Calculated density of states near the Fermi level, surface energy and work function of films that contain ruthenium

For 12 films that contain ruthenium, the density of states near the Fermi level, surface energy and work function were calculated with PBE in Quantum ESPRESSO 7.5 and are given in the table.

| crystal | crystal structure | film | DOS within 0.2 eV of the Fermi level (states/eV per atom) | surface energy (J/m²) | work function (eV) |
|---|---|---|---|---|---|
| CoNiRuSi6(100) | Imm2 | 3.8 Å | 0.49 | 1.4 | 4.689 |
| RuWO4(100) | Cmmm | 13.6 Å | 0.63 | 1.2 | 5.625 |
| RhRuO4(001) | P2_1/c | 10.3 Å | 0.50 | 1.3 | 5.413 |
| RuMoP(10-10) | P-62m | 21.0 Å | 0.93 | 2.5 | 4.073 |
| RuMo(11-20) | R-3m | 9.7 Å | 1.10 | 2.5 | 4.200 |
| YRuBi(110) | half-Heusler | 4.7 Å | 0.91 | 0.8 | 3.376 |
| RuWN(100) | P4/nmm | 7.1 Å | 0.66 | 2.6 | 4.586 |
| ScRu(110) | CsCl type | 4.5 Å | 1.65 | 1.9 | 4.022 |
| NiRuSi4(100) | C2/m | 18.8 Å | 0.34 | 1.2 | 4.992 |
| Fe2Ru(001) | Fmmm | 12.4 Å | 1.19 | 2.5 | 4.675 |
| NiIrRu2Ge2(001) | P-4m2 | 12.5 Å | 1.49 | 1.5 | 4.563 |
| TaNb3Ru4(010) | Cmmm | 12.0 Å | 0.90 | 2.8 | 4.376 |

As a tendency, the work function and the density of states near the Fermi level move in opposite directions. An exception appears when NiIrRu2Ge2(001) is compared with YRuBi(110). With a work function of 4.563 eV against 3.376 eV, NiIrRu2Ge2(001) has the larger work function, while its density of states near the Fermi level (1.49 states/eV per atom) is higher than that of YRuBi(110) (0.91 states/eV per atom). CoNiRuSi6(100) and Fe2Ru(001) have nearly the same work function (4.689 eV and 4.675 eV) but clearly different densities of states near the Fermi level (0.49 states/eV per atom and 1.19 states/eV per atom). Among these crystals, the density of states near the Fermi level is highest for ScRu(110) (1.65 states/eV per atom) and lowest for NiRuSi4(100) (0.34 states/eV per atom).